Films that contain sulfur compared by electron affinity, minimum direct gap and ionisation energy

For 10 films that contain sulfur we give the electron affinity, minimum direct gap and ionisation energy. All values were computed with PBE0@PBE using GPAW. All structures were first relaxed using PBEsol.

```
crystal            crystal structure                    film  electron affinity (eV)  minimum direct gap (eV)  ionisation energy (eV)
Zn3Hg2SeS4(11-20)                  –  8 Å, Se at the surface                     3.7                      3.1                     6.8
BeCdSeS(11-20)                   R3m                   7.7 Å                     3.1                      4.0                     7.0
Pb4TeSe2S(100)                  C2/m                  21.3 Å                     4.1                      1.6                     5.7
HfSnS4(010)                       Pc                  18.9 Å                     5.0                      1.9                     6.8
MgZn2SeS2(11-20)                P3m1                   7.8 Å                     2.9                      4.3                     7.2
BaCSNCl(010)                  P2_1/m                   9.2 Å                     0.8                      6.0                     6.8
BaAg2S2(11-20)                 P-3m1                   4.3 Å                     2.0                      3.0                     5.0
Ca2ZrSnS6(010)                P2_1/c                   3.5 Å                     3.4                      2.8                     6.3
MgZn4S5(100)                     I-4                   8.6 Å                     3.6                      3.5                     7.2
ZnS(110)                 zinc blende                  13.3 Å                     3.0                      4.3                     7.2
```

The largest minimum direct gap belongs to BaCSNCl(010) (6.0 eV) and the smallest to Pb4TeSe2S(100) (1.6 eV). Where the electron affinity is larger, the minimum direct gap is mostly smaller. The tendency does not hold for BeCdSeS(11-20) and BaAg2S2(11-20). Although BeCdSeS(11-20) has the larger electron affinity of the two (3.1 eV, 2.0 eV), its minimum direct gap of 4.0 eV is larger than the 3.0 eV of BaAg2S2(11-20).